**Minimum direct gaps of crystals that contain selenium**

Calculated minimum direct gaps of 6 crystals that contain selenium (PBEsol, GPAW with local orbitals). All calculations used structures relaxed earlier with r2SCAN. The formula alone gives the mean atomic mass. It is not a calculated result.

\begin{tabular}{lrrr}
\hline
crystal & structure & mean atomic mass (u) & minimum direct gap (eV) \\
\hline
Zn5Te4Se & Cm & 91.6 & 1.05 \\
Zn2Cd2Te2SeS & Pmm2 & 90.2 & 0.44 \\
Ga2TeSe2 & P1 & 85.0 & 1.06 \\
Cd2SeS & Pmn2\_1 & 84.0 & 0.62 \\
Mg2Cd2Te2SeS & Pmm2 & 80.0 & 1.02 \\
Mg5Te3Se2 & C2/m & 66.2 & 0.89 \\
\hline
\end{tabular}

The largest minimum direct gap belongs to Ga2TeSe2, at 1.06 eV. The smallest minimum direct gap belongs to Zn2Cd2Te2SeS, at 0.44 eV. These entries show no clear dependence of the minimum direct gap on the mean atomic mass.

For Ga2TeSe2 the mean atomic mass is 85.0 u and the minimum direct gap 1.06 eV, for Cd2SeS they are 84.0 u and 0.62 eV. Similar mean atomic mass, clearly different minimum direct gap. The mean minimum direct gap is 0.69 eV among the 3 crystals that contain sulfur and 1.00 eV among the others.